Calculated volume per atom, band gap and density of crystals that contain oxygen

Given below are volume per atom, band gap and density of 14 crystals that contain oxygen, as calculated with AM05 using SIESTA.

```json
[
  {"crystal": "SiO2", "structure": "P1", "volume per atom (Å³)": 16.9, "band gap (eV)": 6.1, "density (g/cm³)": 1.96},
  {"crystal": "TiO2", "structure": "Pbcn", "volume per atom (Å³)": 10.2, "band gap (eV)": 2.6, "density (g/cm³)": 4.33},
  {"crystal": "NaNbO3", "structure": "Amm2", "volume per atom (Å³)": 12.4, "band gap (eV)": 1.9, "density (g/cm³)": 4.37},
  {"crystal": "ZrTi3O8", "structure": "Amm2", "volume per atom (Å³)": 11.2, "band gap (eV)": 2.9, "density (g/cm³)": 4.47},
  {"crystal": "InBO3", "structure": "R-3c", "volume per atom (Å³)": 10.7, "band gap (eV)": 2.7, "density (g/cm³)": 5.40},
  {"crystal": "Sr2ZrMnO6", "structure": "P4/mmm", "volume per atom (Å³)": 12.7, "band gap (eV)": 0.0, "density (g/cm³)": 5.46},
  {"crystal": "BaSrTi2O6", "structure": "Cm", "volume per atom (Å³)": 12.4, "band gap (eV)": 2.1, "density (g/cm³)": 5.59},
  {"crystal": "ZnO", "structure": "wurtzite", "volume per atom (Å³)": 11.8, "band gap (eV)": 1.0, "density (g/cm³)": 5.72},
  {"crystal": "TaVO5", "structure": "P2/m", "volume per atom (Å³)": 12.6, "band gap (eV)": 0.5, "density (g/cm³)": 5.87},
  {"crystal": "Sr2TaSnO6", "structure": "P4/mmm", "volume per atom (Å³)": 14.4, "band gap (eV)": 0.0, "density (g/cm³)": 6.59},
  {"crystal": "SbO", "structure": "Pm-3m", "volume per atom (Å³)": 17.0, "band gap (eV)": 0.0, "density (g/cm³)": 6.73},
  {"crystal": "AgSbO3", "structure": "cubic perovskite", "volume per atom (Å³)": 12.8, "band gap (eV)": 0.0, "density (g/cm³)": 7.23},
  {"crystal": "Sr2HfTaO6", "structure": "I4/m", "volume per atom (Å³)": 13.3, "band gap (eV)": 0.0, "density (g/cm³)": 7.89},
  {"crystal": "Hf5N5O2", "structure": "C2/m", "volume per atom (Å³)": 11.4, "band gap (eV)": 0.0, "density (g/cm³)": 12.06}
]
```

A tendency is seen: as the density rises, the band gap mostly falls. The trend is not followed by TaVO5 and Sr2ZrMnO6. The density of TaVO5 is higher (5.87 g/cm³, against 5.46 g/cm³ for Sr2ZrMnO6), while the band gap of TaVO5, at 0.5 eV, is larger than the 0.0 eV of Sr2ZrMnO6. One more exception concerns ZrTi3O8 and TiO2. The density is higher for ZrTi3O8 (4.47 g/cm³) than for TiO2 (4.33 g/cm³), while the band gap of ZrTi3O8 (2.9 eV) is larger than that of TiO2 (2.6 eV).